This table holds calculated mean nearest-neighbour distance, bulk modulus and transverse speed of sound for 17 crystals of four elements. The calculations used SevenNet-l3i5+D3(BJ) as implemented in SevenNet.

\begin{tabular}{lrrrr}
\hline
crystal & structure & mean nearest-neighbour distance (Å) & bulk modulus (GPa) & transverse speed of sound (km/s) \\
\hline
ScAl2GaN4 & P4mm & 2.00 & 226.27 & 5.29 \\
Y2HfTiO7 & Imma & 2.06 & 186.11 & 3.85 \\
Ge3SnBi4O14 & R-3m & 2.03 & 183.81 & 2.92 \\
YSc2In2N5 & C2/m & 2.27 & 181.48 & 3.90 \\
TiZn2PbO6 & R3 & 1.98 & 163.13 & 2.85 \\
TiSnPb2O6 & P4/mmm & 2.14 & 160.25 & 3.14 \\
Ba3Hf2SnO9 & P-3m1 & 2.26 & 157.64 & 3.54 \\
Ba3HfSn2O9 & P-3m1 & 2.25 & 152.99 & 3.60 \\
Na2NbSbO6 & R-3 & 2.06 & 145.02 & 3.46 \\
Li2TaNbO6 & R-3 & 1.99 & 142.00 & 3.73 \\
In2SiGeO7 & Cm & 1.77 & 129.30 & 3.09 \\
BaLa2HfO6 & P2\_1/c & 2.19 & 108.08 & 2.61 \\
Mg2SiCO6 & R32 & 1.56 & 71.82 & 3.99 \\
Ga4SbAs2P & Amm2 & 2.43 & 65.01 & 2.35 \\
Ca4BiAsO & Cmcm & 2.63 & 52.03 & 2.02 \\
Al2GaIn3Sb6 & Cm & 2.70 & 44.31 & 1.64 \\
RbInH8N4 & P4/n & 1.24 & 15.80 & 1.75 \\
\hline
\end{tabular}

ScAl2GaN4 has the highest transverse speed of sound in the table (5.29 km/s), and Al2GaIn3Sb6 has the lowest transverse speed of sound (1.64 km/s). In most cases, the bulk modulus is higher where the transverse speed of sound is higher.

Mg2SiCO6 has a higher transverse speed of sound than Ge3SnBi4O14 (3.99 km/s against 2.92 km/s). Its bulk modulus is nevertheless lower: 71.82 GPa against 183.81 GPa. Likewise, Li2TaNbO6 has a higher transverse speed of sound than TiZn2PbO6 (3.73 km/s, 2.85 km/s), and still its bulk modulus of 142.00 GPa is lower than the 163.13 GPa found for TiZn2PbO6. Of the listed crystals, 3 contain antimony. Their mean transverse speed of sound is 2.48 km/s, against 3.31 km/s for the remainder. Not all crystals here are known to be makeable. Some exist only as calculated structures.